The distance to the site's neighbours and change in volume per atom of point defects in crystals that contain boron

The following table gathers 9 point defects in crystals that contain boron. For each of them, the distance to the site's neighbours and change in volume per atom were obtained by calculation with PET-MAD-S 1.6 in UPET.

```
crystal  crystal structure                      defect  mean distance to neighbours (Å)  change in volume (%)
SrB6                 Pm-3m  La-doped, cell of 56 atoms                           3.0813                   0.1
LaBC                  I4mm  Lu-doped, cell of 24 atoms                           2.7187                  −2.8
Mo4BP2C              P-3m1   S-doped, cell of 32 atoms                           2.6020                   0.4
Ta5B6                 Cmmm                     16.7% N                           2.1632                   3.1
Ti3SiB2           P6_3/mmc                       25% N                           2.1475                  −3.5
Al2BAs3               P3m1  Si-doped, cell of 24 atoms                           2.0062                   0.0
InBP2                  R3m  Ge-doped, cell of 28 atoms                           2.0009                  −0.8
WB2               P6_3/mmc                     12.5% O                           1.9366                   4.5
VB2                 P6/mmm   C-doped, cell of 24 atoms                           1.6755                  −0.6
```

The change in volume per atom spans a range from −3.5 % for Ti3SiB2 with 25% N up to 4.5 % for WB2 with 12.5% O. In this set of crystals, knowing the change in volume per atom tells us little about the distance to the site's neighbours. The two show no clear connection.